### Calculated transverse speed of sound, Young's modulus and elastic constant C13 of crystals of space group I4mm

This table contains 12 crystals of space group I4mm. Their transverse speed of sound, Young's modulus and elastic constant C13 were computed in MACE with MACE-MPA-0.

| crystal | transverse speed of sound (km/s) | Young's modulus (GPa) | C13 (GPa) |
|---|---|---|---|
| SrPd2AsP | 2.044 | 79 | 73 |
| Ba4BiPO | 1.726 | 41 | 18 |
| AlCoRu | 3.094 | 203 | 139 |
| CoPdPt | 2.500 | 231 | 168 |
| ZrHfCrN3 | 3.342 | 266 | 148 |
| NiPt3Si4 | 2.443 | 182 | 138 |
| ScGaInSb3 | 1.922 | 57 | 20 |
| KLi2CuO2 | 2.354 | 45 | 31 |
| ZrTi5CrN7 | 4.648 | 314 | 114 |
| Hf3TiCN3 | 3.919 | 445 | 148 |
| InCu2Au2Bi | 1.259 | 52 | 68 |
| Ca4SbAs | 2.824 | 63 | 17 |

Crystals with a higher transverse speed of sound tend to have a higher Young's modulus as well. Against the trend, a higher transverse speed of sound is found for KLi2CuO2 than for ScGaInSb3 (2.354 km/s and 1.922 km/s), whereas the Young's modulus of KLi2CuO2 is lower: 45 GPa, compared with 57 GPa.

It is not shown by calculations of this kind whether all of these crystals can be made, and some of them exist only on paper.